Calculations with HSE06 in VASP give the mean nearest-neighbour distance and density of 17 crystals that contain gallium. The table collects the results. The mean atomic mass is not a result of the calculations. It follows directly from the formula.

```
crystal              mean nearest-neighbour distance (Å)  mean atomic mass (u)  density (g/cm³)
NaGaSe2 (I-42d)                                     2.53                    63              3.9
GaAgHg2Se4 (I-42m)                                  2.52                   112              6.8
Ga3In2As5 (Imm2)                                    2.49                    81              5.4
Ga3Sb2As5 (Imm2)                                    2.49                    83              4.9
GaAgHg2Se3S (Cm)                                    2.45                   106              6.7
Ga2SbP (Pmc2_1)                                     2.44                    73              5.0
Ga2GeS (I-42d)                                      2.43                    61              4.5
Mg4GaInAg2S8 (Amm2)                                 2.41                    47              3.4
MgGa2SiAs4 (Aem2)                                   2.41                    61              4.4
Ga2TeSeS (Cc)                                       2.39                    76              4.5
Ga2TeS2 (I4_1md)                                    2.35                    66              4.2
AlGaTeS2 (P4_3)                                     2.34                    58              3.7
GaInS3 (Cc)                                         2.29                    56              3.7
AlGaIn2N4 (Cmmm)                                    2.08                    48              7.2
GaAlN2 (P3m1)                                       1.90                    31              4.8
GaAsO3 (R3m)                                        1.82                    39              5.1
GaBiSO6 (P312)                                      1.78                    45              6.7
```

Among these crystals, the mean nearest-neighbour distance of NaGaSe2 is largest, namely 2.53 Å. That of GaBiSO6 is smallest, namely 1.78 Å. Crystals with a higher mean atomic mass tend to have a larger mean nearest-neighbour distance as well. The rule is not strict. Compare GaAgHg2Se3S and NaGaSe2. The mean atomic mass of GaAgHg2Se3S is higher, at 106 u against 63 u. Yet its mean nearest-neighbour distance is smaller: 2.45 Å against 2.53 Å.